Crystals of space group Imm2 that contain carbon compared by density and volume per atom

This entry covers 12 crystals of space group Imm2 that contain carbon. Their density and volume per atom were calculated with PBE, using VASP. The mean atomic mass is given for reference. It follows from the formula alone.

| crystal | density (g/cm³) | volume per atom (Å³) | mean atomic mass (u) |
|---|---|---|---|
| GeSnC14 | 4.745 | 7.863 | 22.47 |
| Si8GeC | 2.791 | 18.404 | 30.93 |
| Li3PbC2 | 4.038 | 17.276 | 42.01 |
| HfSi2C3 | 6.132 | 12.216 | 45.12 |
| TaNbVC3 | 9.426 | 10.594 | 60.14 |
| PtSi2SnC2 | 7.595 | 14.357 | 65.66 |
| Ge2Sn5C3 | 6.142 | 20.948 | 77.48 |
| HfTaMoC3 | 12.008 | 11.326 | 81.90 |
| TaNbWC3 | 12.445 | 10.980 | 82.29 |
| NbW3C4 | 13.322 | 10.790 | 86.56 |
| Hf2Ta2NbC5 | 12.363 | 11.710 | 87.18 |
| TaNbTeC | 10.345 | 16.591 | 103.37 |

Sorting by mean atomic mass roughly sorts by density in the same direction. The match is not exact. TaNbTeC and TaNbWC3 do not fit the tendency. The mean atomic mass is 103.37 u for TaNbTeC and 82.29 u for TaNbWC3. The density is 10.345 g/cm³ for TaNbTeC and 12.445 g/cm³ for TaNbWC3, so the density of TaNbTeC is lower. TaNbTeC has heavier atoms, yet it is less dense than TaNbWC3. Its atoms take up more room, 16.591 Å³ per atom against 10.980 Å³. Density is mean atomic mass over volume per atom, so this accounts for the difference.